### Calculated density of states near the Fermi level and work function of films with (100) faces that contain silicon

The following table gives the density of states near the Fermi level and work function for 10 films with (100) faces that contain silicon. Every entry is the result of a PBEsol calculation performed with Quantum ESPRESSO.

| crystal | crystal structure | film | DOS within 0.2 eV of the Fermi level (states/eV per atom) | work function (eV) |
|---|---|---|---|---|
| TiVSi2(100) | – | 7 Å, V at the surface | 0.89 | 4.2 |
| Al2WMoSi2(100) | – | 8 Å, Al at the surface | 0.74 | 3.3 |
| TiTaMoSi2Ge(100) | – | 8 Å, Ti at the surface | 0.68 | 3.5 |
| Nb3V2W3Si6Ge4(100) | – | 12 Å, V at the surface | 0.66 | 4.1 |
| ZrHf2Si3(100) | – | 10 Å, Zr at the surface | 0.56 | 2.7 |
| Co2NiSi6(100) | Immm | 5.6 Å | 0.50 | 5.0 |
| CoNiSi2(100) | Pmn2_1 | 6.3 Å | 0.50 | 4.8 |
| Si2Sn3Sb5(100) | – | 15 Å, Si at the surface | 0.49 | 4.5 |
| NiPtSi2(100) | Pmn2_1 | 5.2 Å | 0.43 | 4.8 |
| PdSi(100) | Pnma | 16.6 Å | 0.35 | 5.0 |

By and large, work function and density of states near the Fermi level run against each other in this table. I note an exception in TiVSi2(100) and ZrHf2Si3(100). Although TiVSi2(100) has a larger work function (4.2 eV) than ZrHf2Si3(100) (2.7 eV), its density of states near the Fermi level of 0.89 states/eV per atom is higher than the 0.56 states/eV per atom found for ZrHf2Si3(100).